### Elastic constant C13 and maximum zone-centre phonon frequency without LO shift in crystals that contain potassium

Calculations with AM05 in SIESTA give the elastic constant C13 and maximum zone-centre phonon frequency without LO shift shown here. The set holds 6 crystals that contain potassium.

```
crystal     structure  C13 (GPa)  max. phonon at Γ, no LO shift (cm⁻¹)
KGeI2Br        P4/mmm       7.61                                  73.8
KBaI2Br        P4/mmm       3.13                                 153.5
Rb3K3Ag2O2      P-4m2       8.37                                 271.4
Rb3K3Cu2O2      P-4m2       8.98                                 282.1
KLaBrN            R3m      19.92                                 368.2
KMgScN2         P-4m2      11.05                                 507.5
```

Look at maximum zone-centre phonon frequency without LO shift and elastic constant C13 side by side. A higher maximum zone-centre phonon frequency without LO shift usually comes with a higher elastic constant C13. Not every crystal fits. KBaI2Br has a higher maximum zone-centre phonon frequency without LO shift than KGeI2Br (153.5 cm⁻¹ against 73.8 cm⁻¹), but a lower elastic constant C13 (3.13 GPa against 7.61 GPa). Elastic constant C13 spans from 3.13 GPa for KBaI2Br to 19.92 GPa for KLaBrN. So KLaBrN has the highest elastic constant C13 and KBaI2Br the lowest elastic constant C13.